**Computed gap between filled and empty levels and maximum atomic spin moment across point defects in crystals that contain tantalum**

So far, 6 point defects in crystals that contain tantalum have been calculated with PBEsol in Quantum ESPRESSO 7.5, and their gap between filled and empty levels and maximum atomic spin moment are listed in the table.

```
crystal	crystal structure	defect	gap between filled and empty levels (eV)	max. spin moment of an atom (μB)
TaNbAsP	Cm	As-on-Nb antisite (next to 2 As and 4 P), cell of 36 atoms	0.0	0.00
NaLiTa2O6	R3	Hf-doped, cell of 40 atoms	0.0	0.11
KTaO3	cubic perovskite	As-doped, cell of 40 atoms	0.0	0.34
Ta3SbO10	Pm	Ti-doped, cell of 28 atoms	0.1	0.21
LiTaO3	R3c	8.33% N	0.1	0.56
TaSbO5	Pm	N-doped, cell of 28 atoms	1.1	0.68
```

For maximum atomic spin moment, the range runs from 0.00 μB for the As-on-Nb antisite in TaNbAsP up to 0.68 μB for N-doped TaSbO5. Where the maximum atomic spin moment is larger, the gap between filled and empty levels is usually larger too. For As-doped KTaO3 and Ti-doped Ta3SbO10, things go the other way: As-doped KTaO3 leads in maximum atomic spin moment with 0.34 μB against 0.21 μB, but its gap between filled and empty levels is smaller, at 0.0 eV compared with 0.1 eV.